### Maximum zone-centre phonon frequency without LO shift, mean nearest-neighbour distance and minimum optical phonon frequency of crystals of space group Fm-3m

This page collects the calculated maximum zone-centre phonon frequency without LO shift, mean nearest-neighbour distance and minimum optical phonon frequency of 6 crystals of space group Fm-3m, obtained with MACE-MPA-0 in MACE 0.3.16.

```
crystal    max. phonon at Γ, no LO shift (cm⁻¹)  mean nearest-neighbour distance (Å)  min. optical phonon at Γ (cm⁻¹)
SrCa2IrO6                                 808.9                               2.1762                          -233.80
Mg2ZrSnO6                                 871.9                               2.1930                          -295.42
Sr2HfSnO6                                 789.2                               2.2284                          -160.12
Ca6AuSiN2                                 352.4                               2.6151                            16.95
FeRu7                                     135.1                               2.6887                            71.92
K2TeI6                                    152.6                               3.2416                           -37.97
```

- The largest mean nearest-neighbour distance belongs to K2TeI6 at 3.2416 Å, the smallest mean nearest-neighbour distance to SrCa2IrO6 at 2.1762 Å.
- A higher maximum zone-centre phonon frequency without LO shift tends to go with a smaller mean nearest-neighbour distance.
- Not all crystals follow this. Mg2ZrSnO6 has a higher maximum zone-centre phonon frequency without LO shift than SrCa2IrO6 (871.9 cm⁻¹ against 808.9 cm⁻¹) but a larger mean nearest-neighbour distance (2.1930 Å against 2.1762 Å).

In this table a negative frequency denotes an imaginary mode. Its presence means the structure is unstable as given.